Screening of films that contain germanium by surface energy relative to the bulk and H2, ionisation energy and band gap

The table below lists the surface energy relative to the bulk and H2, ionisation energy and band gap of 7 films that contain germanium, all calculated with PBEsol in VASP.

```
crystal          crystal structure              film  surface energy against bulk and H2 (J/m²)  ionisation energy (eV)  band gap (eV)
Si4GeSn(010)                  Imm2  18.0 Å, H-capped                                      0.190                    4.11          0.295
Si5Ge(100)                    Imm2   7.8 Å, H-capped                                      0.205                    4.68          1.078
Si3Ge(11-20)                  P3m1   5.8 Å, H-capped                                      0.219                    5.13          2.070
Si3GeSn2(11-20)               P3m1   6.2 Å, H-capped                                      0.237                    4.72          1.396
Si2Ge3Sn(010)                 Imm2   6.1 Å, H-capped                                      0.247                    4.24          0.905
SiGe2Sn(100)                Pmn2_1  10.3 Å, H-capped                                      0.285                    4.46          0.861
GeSn(100)                     Pmma  10.8 Å, H-capped                                      0.329                    4.36          0.381
```

As a rule, though not without exceptions, a crystal with a larger band gap in this table also has a higher ionisation energy. An exception to this trend shows up with Si2Ge3Sn(010) and SiGe2Sn(100). Although Si2Ge3Sn(010) has the larger band gap of the two (0.905 eV against 0.861 eV), its ionisation energy is lower, at 4.24 eV against 4.46 eV. At the top of the range, the ionisation energy of Si3Ge(11-20) is highest, at 5.13 eV. At the bottom sits Si4GeSn(010), with 4.11 eV.